# Density, formation energy and volume per atom of crystals that contain carbon

This table summarises the density, formation energy and volume per atom of 12 crystals that contain carbon. The values are not measured but were calculated with PBE in Quantum ESPRESSO. The column of mean atomic mass is obtained from the formula of each crystal rather than from the calculations.

```
crystal,mean atomic mass (u),density (g/cm³),formation energy (eV/atom),volume per atom (Å³)
Ti4CN3 (Pm-3m),30.7,5.25,-1.5567,9.7
Ta3AlCN3 (Pmm2),78.0,12.38,-0.7742,10.5
Ti3Ta3C4N2 (P4mm),63.5,9.99,-1.0147,10.6
Ta4WMoC6 (P3m1),89.6,13.61,-0.3825,10.9
TiTa5C6 (Pmmm),85.4,12.84,-0.7292,11.0
TaNb2C3 (Immm),67.1,9.92,-0.6342,11.2
Mo6C5 (C2/m),57.8,8.44,-0.0219,11.4
Si5PbC6 (P31m),35.0,5.02,0.0702,11.6
TaVSiC (R3m),68.0,8.73,-0.4113,12.9
TiTaAlC (R3m),67.0,7.78,-0.6245,14.3
Ge3C (P6_3mc),57.5,5.40,0.5680,17.7
Zn4CBr4 (I4/mmm),65.9,5.83,0.0182,18.8
```

The volume per atom and the formation energy rise together in most cases, though not in every pair of crystals. TiTaAlC departs from this tendency. Its volume per atom is larger than that of Mo6C5 (14.3 Å³ against 11.4 Å³), yet its formation energy is lower (−0.6245 eV/atom against −0.0219 eV/atom). Within this set, the highest formation energy belongs to Ge3C (0.5680 eV/atom), while the lowest formation energy is found for Ti4CN3 (−1.5567 eV/atom).